# Table of effective electron mass and minimum direct gap for crystals of space group I-42d

Below are the effective electron mass and minimum direct gap of 7 crystals of space group I-42d. All values were calculated with LDA in GPAW 26.7.0. Before these calculations, the crystal structures were relaxed with PBE.

```
crystal  electron mass (mₑ)  minimum direct gap (eV)
LiCuH2                 0.61                     2.51
AlCuS2                 0.19                     1.46
ScCuS2                 1.01                     1.35
Si2PbN4                0.29                     1.01
MgSnP2                 0.10                     0.99
AlAgSe2                0.11                     0.87
AlAgTe2                0.09                     0.84
```

LiCuH2 had the largest minimum direct gap, 2.51 eV, and AlAgTe2 the smallest, 0.84 eV. As a tendency, crystals with a larger minimum direct gap also showed a larger effective electron mass.

A counterexample was LiCuH2 compared with ScCuS2. Its minimum direct gap of 2.51 eV exceeded the 1.35 eV of ScCuS2, but its effective electron mass of 0.61 mₑ was smaller than the 1.01 mₑ of ScCuS2. Averaged over the 3 crystals that contain copper, the minimum direct gap was 1.77 eV, compared with 0.93 eV for the others.